Calculated effective electron mass, volume per atom and maximum atomic spin moment of crystals that contain cadmium

The effective electron mass, volume per atom and maximum atomic spin moment of 12 crystals that contain cadmium were calculated with r2SCAN by means of VASP. The values are reported in the table below. The column of mean atomic masses is derived from the formulae and does not depend on the calculations.

```
crystal             electron mass (mₑ)  volume per atom (Å³)  mean atomic mass (u)  max. spin moment of an atom (μB)
MnCdS2 (P-3m1)                     0.7                 19.11                    58                             4.432
MnCdSe2 (Cm)                       0.2                 27.01                    81                             4.386
Cr2CdS4 (spinel)                   0.3                 19.42                    49                             3.073
CdCoC2O6 (R-3)                     2.7                 10.36                    29                             2.712
VCdO3 (Cmmm)                       0.9                 16.19                    42                             1.076
MnCdSe2 (R3m)                      0.1                 27.28                    81                             4.455
Cr4CdCoO8 (F-43m)                  1.8                 10.98                    36                             2.923
MnCdS2 (Cm)                        0.2                 23.51                    58                             4.357
MnCdTe2 (Cm)                       0.2                 33.43                   106                             4.382
Mn2Cd4Se3S3 (P3m1)                 0.1                 26.08                    74                             4.462
Mn2CdSe2S (Imm2)                   0.1                 25.58                    69                             4.448
VCdO3 (Cmcm)                       0.9                 16.30                    42                             1.021
```

As a rule, though not without exceptions, the crystals with the larger effective electron masses are those with the smaller maximum atomic spin moments. An exception is provided by MnCdS2 (P-3m1) and MnCdS2 (Cm). The effective electron mass is larger for MnCdS2 (P-3m1), at 0.7 mₑ compared with 0.2 mₑ, yet the maximum atomic spin moment of MnCdS2 (P-3m1) is larger, at 4.432 μB compared with 4.357 μB. When one element is exchanged for its heavier homologue down the group, as in MnCdS2 (Cm) 4.357 μB, MnCdSe2 (Cm) 4.386 μB, MnCdTe2 4.382 μB, the maximum atomic spin moment does not change in a single direction.